The table gives the band gaps calculated for 7 crystals that contain chlorine. The calculations were performed with SIESTA at the LDA level. Prior to these calculations, all structures were relaxed at the PBEsol level. The values of the mean atomic mass follow from the formula of each crystal and are not computed quantities.

```
crystal           band gap (eV)  mean atomic mass (u)
HfCl2 (fluorite)           0.00                  83.1
NaAgBrCl (R3m)             2.20                  61.6
CsKSnCl6 (F-43m)           2.24                  55.9
NaAgCl2 (P3m1)             1.94                  50.4
RbFeCl4 (P4/mmm)           0.27                  47.2
K3ZnCl5 (I4/mcm)           4.10                  40.0
K4NaCl5 (Immm)             4.81                  35.7
```

- On the whole, crystals with a larger band gap are found to have a lower mean atomic mass.
- Contrary to this tendency, NaAgBrCl has a larger band gap than RbFeCl4 (2.20 eV against 0.27 eV), while its mean atomic mass is higher (61.6 u against 47.2 u).
- The 3 crystals that contain potassium have a mean band gap of 3.72 eV, compared with 1.10 eV for the others.